**Calculated minimum direct gap, mean nearest-neighbour distance and density of crystals of space group R3**

This exercise uses calculated data for 12 crystals of space group R3. The table gives minimum direct gap, mean nearest-neighbour distance and density, obtained with PBEsol in VASP. One column is not a calculated result. The mean atomic mass follows from the formula of each crystal.

| crystal | minimum direct gap (eV) | mean atomic mass (u) | mean nearest-neighbour distance (Å) | density (g/cm³) |
|---|---|---|---|---|
| AlB5N6 | 5.417 | 14 | 1.59 | 3.5 |
| Li2TaVO6 | 2.473 | 34 | 1.86 | 5.7 |
| LiTa2CuO6 | 1.136 | 53 | 1.96 | 8.2 |
| BaTiFe2O6 | 0.722 | 39 | 2.00 | 5.6 |
| K2Li2Ta3NbO12 | 2.739 | 46 | 2.01 | 6.2 |
| Sc3GaIn2N6 | 1.649 | 43 | 2.04 | 5.1 |
| LaAlBi2O6 | 2.817 | 68 | 2.07 | 8.0 |
| La5LuO9 | 3.912 | 68 | 2.33 | 7.3 |
| Ti2GaCuS6 | 0.390 | 42 | 2.36 | 4.1 |
| Li2TaVSe6 | 0.387 | 72 | 2.43 | 5.9 |
| MgTiIn2S6 | 1.062 | 49 | 2.46 | 4.0 |
| Al2GaInSe6 | 0.350 | 71 | 2.55 | 5.4 |

Look at the column for the mean nearest-neighbour distance. Its largest entry, 2.55 Å, is that of Al2GaInSe6. Its smallest entry, 1.59 Å, is that of AlB5N6. Compare any two crystals in the table. In most cases, the one with the higher mean atomic mass also has the larger mean nearest-neighbour distance. An exception to the trend: LiTa2CuO6 has a higher mean atomic mass than Ti2GaCuS6 (53 u against 42 u), but a smaller mean nearest-neighbour distance (1.96 Å against 2.36 Å).